### Calculated mean nearest-neighbour distance, density and lattice parameter c of crystals of space group R3 that contain selenium

This table covers 7 crystals of space group R3 that contain selenium. Their mean nearest-neighbour distance, density and lattice parameter c were calculated with rev-vdW-DF2 using VASP. The mean atomic mass is not a calculated result. It follows from the chemical formula.

```
crystal     mean nearest-neighbour distance (Å)  mean atomic mass (u)  density (g/cm³)  c (Å)
HfPtMoSe6                                  2.57                 104.8            7.784  18.08
ZrHfPtSe6                                  2.60                 104.3            7.204  18.68
ZrTiPtSe6                                  2.58                  89.8            6.488  18.48
Mn2P2Se3S3                                 2.22                  50.5            3.925  19.40
Hf3Se5S                                    2.61                 106.9            7.276  18.40
Pt3Te4Se2                                  2.64                 139.3            9.815  15.46
PtMoSnSe6                                  2.56                  98.2            7.052  16.33
```

In this set the lattice parameter c is largest for Mn2P2Se3S3 (19.40 Å) and smallest for Pt3Te4Se2 (15.46 Å). The density and the lattice parameter c mostly move in opposite directions in this table. Compared with PtMoSnSe6, Hf3Se5S has a higher density, 7.276 g/cm³ against 7.052 g/cm³. Even so, its lattice parameter c of 18.40 Å is larger than that of PtMoSnSe6, 16.33 Å.

Calculations of this kind do not show whether all of these crystals can be made, and some exist only on paper.